# Results for crystals that contain niobium (minimum optical phonon frequency, density of states near the Fermi level and c-axis phonon-limited resistivity at 300 K)

The table lists 6 crystals that contain niobium with their minimum optical phonon frequency, density of states near the Fermi level and c-axis phonon-limited resistivity at 300 K. Every value comes from my r2SCAN calculations in the unnamed plane-wave code.

| crystal | structure | min. optical phonon at Γ (cm⁻¹) | DOS within 0.2 eV of the Fermi level (states/eV per atom) | c-axis phonon-limited resistivity at 300 K (μΩ cm) |
|---|---|---|---|---|
| NbMo2CN2 | P-6m2 | 170.6 | 0.28 | 17.2 |
| TiNbCN | I4_1md | 193.3 | 0.33 | 63.9 |
| Nb2C | CdI2 type | 154.2 | 0.33 | 20.4 |
| NbW2 | I4/mmm | 158.4 | 0.38 | 4.2 |
| NbNi2Rh | P4/mmm | 147.1 | 0.44 | 9.6 |
| Nb2Mo3 | I4/mmm | 109.5 | 0.53 | 6.2 |

Of all the crystals here, TiNbCN has the highest minimum optical phonon frequency, 193.3 cm⁻¹, and Nb2Mo3 the lowest minimum optical phonon frequency, 109.5 cm⁻¹. As far as I can see, density of states near the Fermi level tends to drop as minimum optical phonon frequency rises in this set.

Compare TiNbCN with NbMo2CN2. The minimum optical phonon frequency of TiNbCN is 193.3 cm⁻¹, that of NbMo2CN2 170.6 cm⁻¹, but the density of states near the Fermi level of TiNbCN, 0.33 states/eV per atom, is higher than that of NbMo2CN2, 0.28 states/eV per atom. If I take only the 3 crystals that contain carbon, the minimum optical phonon frequency averages 172.7 cm⁻¹. The others average 138.3 cm⁻¹.